We have now calculated the surface energy and work function for 10 films that contain boron, using PBEsol in VASP 6.6.1, and the results are collected in the table.

| crystal | crystal structure | film | surface energy (J/m²) | work function (eV) |
|---|---|---|---|---|
| NbB(001) | Cmcm | 7.9 Å | 3.6 | 3.5 |
| TiB(010) | Pnma | 7.6 Å | 3.5 | 3.9 |
| TaNbB2(010) | Amm2 | 8.2 Å | 4.4 | 4.2 |
| W2B(101) | I4/mcm | 5.4 Å | 3.7 | 4.4 |
| LaB6(111) | Pm-3m | 7.2 Å | 1.8 | 4.5 |
| AlInBAs3(100) | Imm2 | 5.7 Å | 0.7 | 4.7 |
| CrB(110) | I4_1/amd | 6.1 Å | 3.3 | 5.1 |
| AlGaBP3(010) | Imm2 | 5.4 Å | 1.1 | 5.3 |
| AlBP2(100) | C2/m | 11.7 Å | 0.8 | 5.3 |
| CoNiB2(100) | Pmn2_1 | 7.4 Å | 3.2 | 5.3 |

The 3 crystals that contain aluminium have a mean work function of 5.1 eV, compared with 4.4 eV for the rest. As a rough rule here, the larger the work function, the lower the surface energy. A case that breaks the pattern is CoNiB2(100) next to AlInBAs3(100). Its work function is larger, 5.3 eV compared with 4.7 eV, and still its surface energy is higher, 3.2 J/m² compared with 0.7 J/m². Likewise, TaNbB2(010) has a larger work function than NbB(001) (4.2 eV and 3.5 eV), while its surface energy is higher, with 4.4 J/m² for TaNbB2(010) and 3.6 J/m² for NbB(001).